Volume per atom, minimum optical phonon frequency and formation energy of crystals that contain germanium

Calculations with LDA in SIESTA 5.4.2 were carried out for 20 crystals that contain germanium, and the resulting volume per atom, minimum optical phonon frequency and formation energy are collected in the table.

| crystal | volume per atom (Å³) | min. optical phonon at Γ (cm⁻¹) | formation energy (eV/atom) |
|---|---|---|---|
| Co4Si3Ge (R3) | 10.65 | 189.51 | −0.6478 |
| GePbC2 (P-4m2) | 14.74 | 134.09 | 1.1029 |
| AlAgGe (half-Heusler) | 18.72 | 126.91 | 0.1250 |
| BaGe2 (CdI2 type) | 26.67 | 108.53 | −0.6582 |
| SiGe3 (P-4m2) | 21.86 | 83.75 | 0.0093 |
| GeTeSe (P3m1) | 24.18 | 73.07 | −0.0462 |
| PtGe2 (Cmce) | 17.22 | 60.61 | −0.2985 |
| Ge3Sn (P-4m2) | 25.50 | 59.77 | 0.0381 |
| GeSb2Se4 (R3m) | 25.23 | 49.46 | −0.2659 |
| SiGeSn2O8 (I-4m2) | 11.05 | 47.00 | −2.0638 |
| Ge3Sn (Cmcm) | 25.53 | 43.87 | 0.0317 |
| ScRe6Ge6 (P6/mmm) | 15.61 | 43.19 | 0.1346 |
| Ge3Pb (Cmcm) | 26.95 | 28.83 | 0.1642 |
| Ga2Ge2Se5 (P-3m1) | 21.46 | −46.95 | −0.3766 |
| Ru3Ge (Cu3Au type) | 13.47 | −64.63 | 0.2547 |
| Ge3SeS2 (P-3m1) | 19.95 | −70.78 | −0.3767 |
| SrGeS3 (cubic perovskite) | 21.49 | −88.03 | −1.0192 |
| Ta2SiGe (Pmmm) | 15.63 | −91.64 | −0.1838 |
| Ge2SeS (P4/mmm) | 20.55 | −101.79 | −0.3326 |
| Ge2SnS3 (P4/mmm) | 20.61 | −103.12 | −0.5201 |

No consistent tendency linking minimum optical phonon frequency to formation energy can be made out from these data. The highest minimum optical phonon frequency in the table is found for Co4Si3Ge (189.51 cm⁻¹), and the lowest minimum optical phonon frequency for Ge2SnS3 (−103.12 cm⁻¹). In the table above, imaginary phonon frequencies are listed as negative numbers. Where such a frequency appears, the structure is not stable in the form given.